### Mean nearest-neighbour distance and Fermi velocity of crystals with the rock-salt structure

The table lists the mean nearest-neighbour distance and Fermi velocity of 9 crystals with the rock-salt structure, calculated with r2SCAN+rVV10 in VASP.

| crystal | mean nearest-neighbour distance (Å) | mean Fermi velocity (×10⁵ m/s) |
|---|---|---|
| InSb | 3.030 | 10.005 |
| ZrS | 2.606 | 7.998 |
| NbP | 2.537 | 7.193 |
| LaSe | 3.041 | 7.007 |
| MoN | 2.160 | 6.153 |
| VO | 2.082 | 4.240 |
| FeO | 2.127 | 3.279 |
| FeS | 2.490 | 2.176 |
| CoO | 2.099 | 0.895 |

Among these crystals, the mean nearest-neighbour distance is largest for LaSe (3.041 Å) and smallest for VO (2.082 Å). The Fermi velocity and the mean nearest-neighbour distance tend to rise together across the table. Compared with LaSe, ZrS goes against the tendency. Its Fermi velocity is higher (7.998 ×10⁵ m/s against 7.007 ×10⁵ m/s), but its mean nearest-neighbour distance is smaller (2.606 Å against 3.041 Å).